For 11 crystals of two elements we calculated the refractive indices at 589 nm with HSE06+BSE, using VASP 6.6.1. The results are collected in the table below. The crystal structures used in these calculations had previously been relaxed with HSE06. It should be borne in mind that the mean atomic mass is determined by the formula and not by the calculations.

```
crystal             mean atomic mass (u)  refractive index at 589 nm
SiC (P3m1)                         20.05                       2.736
BeS (P4_2/mnm)                     20.54                       2.338
GaN (zinc blende)                  41.87                       2.473
ScN (zinc blende)                  29.48                       2.585
SiC (zinc blende)                  20.05                       2.748
SiO2 (P3_221)                      20.03                       1.596
BP (zinc blende)                   20.89                       3.222
BAs (zinc blende)                  42.87                       3.338
Mg2C3 (Pnnm)                       16.93                       2.592
TiO2 (I4_1/amd)                    26.62                       2.560
MgSe (zinc blende)                 51.64                       2.448
```

BAs shows the highest refractive index at 589 nm (3.338) and SiO2 the lowest (1.596). For the crystals in the table, the mean atomic mass and the refractive index at 589 nm appear to be unrelated. BeS and BP are almost indistinguishable in mean atomic mass (20.54 u against 20.89 u), yet their refractive index at 589 nm differs substantially, being 2.338 for BeS and 3.222 for BP.